Crystals that contain aluminium, maximum zone-centre phonon frequency without LO shift, minimum optical phonon frequency and volume per atom

Listed below are maximum zone-centre phonon frequency without LO shift, minimum optical phonon frequency and volume per atom of 10 crystals that contain aluminium. All values were calculated with PBE+rVV10L using VASP.

```
crystal      structure  max. phonon at Γ, no LO shift (cm⁻¹)  min. optical phonon at Γ (cm⁻¹)  volume per atom (Å³)
AlInSbAs          P3m1                                   335                               39                29.452
CaAlSi           P-6m2                                   447                              103                22.134
Al2Pt     antifluorite                                   291                              233                17.396
TiAl            P4/mmm                                   307                              266                16.110
AlCu            P4/mmm                                   255                              229                13.457
InAlN2            P3m1                                   698                              142                13.153
AlBAsN             R3m                                   846                              153                12.573
ScAlN2            P3m1                                   659                              202                12.497
GaAlN2            P3m1                                   690                              181                11.123
AlBN2             P3m1                                  1006                              303                 8.314
```

A higher maximum zone-centre phonon frequency without LO shift tends to go with a smaller volume per atom, with some exceptions. An exception is AlInSbAs. Its maximum zone-centre phonon frequency without LO shift, 335 cm⁻¹, is higher than that of AlCu, 255 cm⁻¹, but its volume per atom, 29.452 Å³, is larger than the 13.457 Å³ of AlCu.